### Calculated density and volume per atom for a set of crystals of space group P2_1/m

Calculations with PBE in the unnamed code provided the density and volume per atom of the 7 crystals of space group P2_1/m collected in the following table. The mean atomic mass follows from the formula of each compound and is included for reference, not as a calculated result.

| crystal | density (g/cm³) | volume per atom (Å³) | mean atomic mass (u) |
|---|---|---|---|
| Ge2Sb2Se | 5.5 | 28.00 | 94 |
| HfO2 | 9.8 | 11.90 | 70 |
| Ga | 6.0 | 19.22 | 70 |
| Cu | 8.8 | 11.98 | 64 |
| PbHNO4 | 4.5 | 15.07 | 41 |
| ZrO3 | 4.4 | 13.13 | 35 |
| C | 1.8 | 11.28 | 12 |

The density ranges from 1.8 g/cm³ for C to 9.8 g/cm³ for HfO2. Crystals with a higher mean atomic mass generally have a higher density as well, although the relation is not strict. Ge2Sb2Se and Cu do not follow the tendency. The mean atomic mass is 94 u for Ge2Sb2Se and 64 u for Cu, so higher for Ge2Sb2Se, while the density of Ge2Sb2Se (5.5 g/cm³) is lower than that of Cu (8.8 g/cm³). Although the atoms of Ge2Sb2Se are heavier, it is the less dense of the two, because they occupy more space: a volume per atom of 28.00 Å³ against 11.98 Å³ for Cu. Since density equals the mean atomic mass divided by the volume per atom, this larger volume accounts for the result.